### Results for crystals of four elements, band gap and formation energy

This table covers 15 crystals of four elements. For each, the band gap and formation energy were computed with revTPSS. VASP 6.6.1 was used.

```
crystal	band gap (eV)	formation energy (eV/atom)
NbCd2SbAs4 (Pmm2)	0.000	0.1381
Al3GaB2Sb6 (P31m)	0.000	0.1892
HfTaSiC (R3m)	0.000	-0.6494
ZrTi2VSi4 (Pmmm)	0.000	-0.5647
VW3Si4Ge4 (Imm2)	0.000	-0.3235
Pb4TeSeS2 (P2/m)	0.208	-0.5060
Al2Ga2InSb5 (Cm)	0.618	-0.0748
CdPbSeS (R3m)	0.775	-0.5316
Cs2AlInH6 (Fm-3m)	0.894	-0.1491
Cs2In2Br3Cl3 (Fmm2)	1.187	-1.4058
Li2TaVO6 (R-3)	1.447	-2.3928
Rb2TaNbO6 (Fm-3m)	1.750	-2.4938
Al2GaBN4 (I-42m)	2.998	-0.9990
Tl2CdSe2O6 (R-3m)	3.075	-0.8774
BaHfAl2O6 (I-42m)	3.382	-2.9881
```

The band gap and the formation energy tend to move in opposite directions. A larger band gap is mostly found with a lower formation energy. Cs2AlInH6 is an exception. Its band gap is larger than that of HfTaSiC (0.894 eV against 0.000 eV). Yet its formation energy, -0.1491 eV/atom, is higher than that of HfTaSiC, -0.6494 eV/atom. The tendency is likewise broken by Al2Ga2InSb5 and ZrTi2VSi4. For Al2Ga2InSb5, a band gap of 0.618 eV is obtained. For ZrTi2VSi4, 0.000 eV is obtained. So Al2Ga2InSb5 has the larger band gap. Its formation energy of -0.0748 eV/atom is still higher than that of ZrTi2VSi4 (-0.5647 eV/atom). The crystals that contain oxygen number 4. A mean formation energy of -2.1880 eV/atom is found for them, against -0.4433 eV/atom for the rest. At the top of the range in formation energy stands Al3GaB2Sb6, with 0.1892 eV/atom. At the bottom stands BaHfAl2O6, with -2.9881 eV/atom.